# Density of states near the Fermi level and distance to the site's neighbours of point defects in crystals that contain tantalum

This table holds density of states near the Fermi level and distance to the site's neighbours for 17 point defects in crystals that contain tantalum. The values come from r2SCAN+SOC calculations run in the unnamed plane-wave code.

| crystal | crystal structure | defect | DOS within 0.4 eV of the Fermi level (states/eV per atom) | mean distance to neighbours (Å) |
|---|---|---|---|---|
| Ta | bcc | 1.85% Y | 1.3 | 3.001 |
| Ta15W | Pm-3m | Zr-doped, cell of 32 atoms | 1.2 | 2.943 |
| TaV2 | cubic Laves | W-doped, cell of 24 atoms | 1.2 | 2.954 |
| TaCo3 | Cu3Au type | W-doped, cell of 32 atoms | 0.8 | 2.515 |
| Ta2Si | I4/mcm | 25% Sn | 0.5 | 2.742 |
| Mg2TaPt3 | P4/mmm | Cd-doped, cell of 24 atoms | 0.4 | 2.843 |
| TiTa2Si2 | P4/mbm | Sb-doped, cell of 30 atoms | 0.4 | 2.719 |
| HfTaNb2S8 | – | Te-doped, sheet, cell of 36 atoms | 0.4 | 2.802 |
| TaNbN2 | P-6m2 | 25% F | 0.3 | 2.546 |
| Zr2TaSiC4 | P3m1 | P-doped, cell of 32 atoms | 0.3 | 1.950 |
| TaNb2C3 | P2/m | Ti-doped, cell of 24 atoms | 0.3 | 2.215 |
| Ta5B6 | Cmmm | 8.33% N | 0.3 | 2.083 |
| Ta4AlC3 | P6_3/mmc | 12.5% Ti | 0.2 | 2.196 |
| Zr3TaC4 | Pm-3m | Nb-doped, cell of 32 atoms | 0.2 | 2.271 |
| TaAl3 | I4/mmm | W-doped, cell of 36 atoms | 0.2 | 2.800 |
| TaN | WC type | Se-doped, cell of 36 atoms | 0.1 | 2.391 |
| Ta4NbN5 | P-6m2 | Mo-doped, cell of 40 atoms | 0.1 | 2.218 |

There is a tendency for the distance to the site's neighbours to be larger in crystals whose density of states near the Fermi level is higher. P-doped Zr2TaSiC4 and Se-doped TaN go against this. The density of states near the Fermi level is 0.3 states/eV per atom for P-doped Zr2TaSiC4 and 0.1 states/eV per atom for Se-doped TaN, while the distance to the site's neighbours is 1.950 Å for P-doped Zr2TaSiC4 and 2.391 Å for Se-doped TaN, so P-doped Zr2TaSiC4 has the smaller distance to the site's neighbours despite its higher density of states near the Fermi level. Another case that does not fit is W-doped TaCo3 compared with W-doped TaAl3. With 0.8 states/eV per atom, W-doped TaCo3 has a higher density of states near the Fermi level than W-doped TaAl3 with 0.2 states/eV per atom, and still the distance to the site's neighbours of W-doped TaCo3 (2.515 Å) is smaller than that of W-doped TaAl3 (2.800 Å).